Calculated values of electronic permittivity and static permittivity, crystals that contain nitrogen

Values of electronic permittivity and static permittivity were calculated for 10 crystals that contain nitrogen using PBEsol in Quantum ESPRESSO and are tabulated here. No calculation is needed for the mean atomic mass, which is fixed by the formula.

| crystal | structure | electronic relative permittivity | static relative permittivity | mean atomic mass (u) |
|---|---|---|---|---|
| LiNO2 | Imm2 | 2.79 | 11.6 | 13 |
| Li2SiN2 | I4/mmm | 4.49 | 6.7 | 14 |
| NaNO2 | Imm2 | 2.29 | 5.0 | 17 |
| Si2N2O | Cmc2_1 | 3.40 | 6.3 | 20 |
| Al2GaBN4 | Pmm2 | 5.04 | 12.3 | 24 |
| Si5SnN8 | R-3m | 5.70 | 14.2 | 27 |
| SiGeN2O | Cc | 3.73 | 6.9 | 29 |
| Al3InN4 | Pm-3m | 6.16 | 45.1 | 31 |
| Ge2SiN4 | Imma | 6.29 | 14.1 | 33 |
| Ge3N4 | I-43d | 5.76 | 12.3 | 39 |

Ranked by electronic permittivity, the crystals largely follow the same ranking in static permittivity, but the match is not exact. One exception is Li2SiN2 compared with LiNO2. Its electronic permittivity of 4.49 exceeds the 2.79 of LiNO2, while its static permittivity of 6.7 is lower than the 11.6 of LiNO2. Across the table, Ge2SiN4 is at the top end of the electronic permittivity range with 6.29, and NaNO2 is at the bottom end with 2.29. Splitting the table, the 4 crystals that contain oxygen give a mean electronic permittivity of 3.05 and the others a mean of 5.57.